**Table of mean nearest-neighbour distance, effective electron mass and minimum direct gap, sheets that contain sulfur**

All values below are calculated results, not measurements: mean nearest-neighbour distance, effective electron mass and minimum direct gap of 6 sheets that contain sulfur, obtained with rVV10 using the unnamed plane-wave code.

| crystal | form | mean nearest-neighbour distance (Å) | electron mass (mₑ) | minimum direct gap (eV) |
|---|---|---|---|---|
| Sb6Te4Se4S | 2 layers | 2.948 | 0.099 | 0.427 |
| Th2SeS5 | 2 layers | 2.544 | 0.351 | 1.761 |
| MoTeS | 3 layers | 2.536 | 0.753 | 0.566 |
| Ga4Se3S | 2 layers | 2.456 | 0.147 | 1.255 |
| Mo2SeS3 | single layer | 2.454 | 0.517 | 1.555 |
| SiS2 | 2 layers | 2.335 | 0.288 | 1.893 |

Mean nearest-neighbour distance ranges from 2.335 Å for SiS2 to 2.948 Å for Sb6Te4Se4S. As mean nearest-neighbour distance goes up, minimum direct gap mostly goes down: entries with a larger mean nearest-neighbour distance usually show a smaller minimum direct gap. Compare Th2SeS5 with Ga4Se3S: mean nearest-neighbour distance 2.544 Å against 2.456 Å, so Th2SeS5 has the larger mean nearest-neighbour distance. Its minimum direct gap, 1.761 eV, is still larger than the 1.255 eV of Ga4Se3S.